We calculated the work function and density of states near the Fermi level of 9 films with (10-10) faces with PBE, using GPAW 26.7.0 with local orbitals. The table collects the results.

```
crystal           crystal structure                     film  work function (eV)  DOS within 0.2 eV of the Fermi level (states/eV per atom)
Ir(10-10)                       hcp                   11.9 Å                 5.5                                                       1.42
HfSi(10-10)                       –  13 Å, Si at the surface                 4.5                                                       0.26
YAuSn(10-10)                      –   8 Å, Sn at the surface                 4.4                                                       0.50
Y2AlAu2Sn(10-10)                  –   8 Å, Al at the surface                 4.2                                                       0.55
Hf4AlSi3(10-10)                   –  13 Å, Al at the surface                 4.1                                                       0.48
TaNb2N3(10-10)                    –   8 Å, Ta at the surface                 3.9                                                       0.47
In(10-10)                      R-3m                    9.3 Å                 3.8                                                       0.46
TiVC2(10-10)                   R-3m                    3.5 Å                 3.8                                                       0.42
Ti2CN(10-10)                  P-3m1                    5.2 Å                 3.0                                                       0.75
```

The work function ranges from 3.0 eV for Ti2CN(10-10) up to 5.5 eV for Ir(10-10). The work function and the density of states near the Fermi level vary here without any clear connection.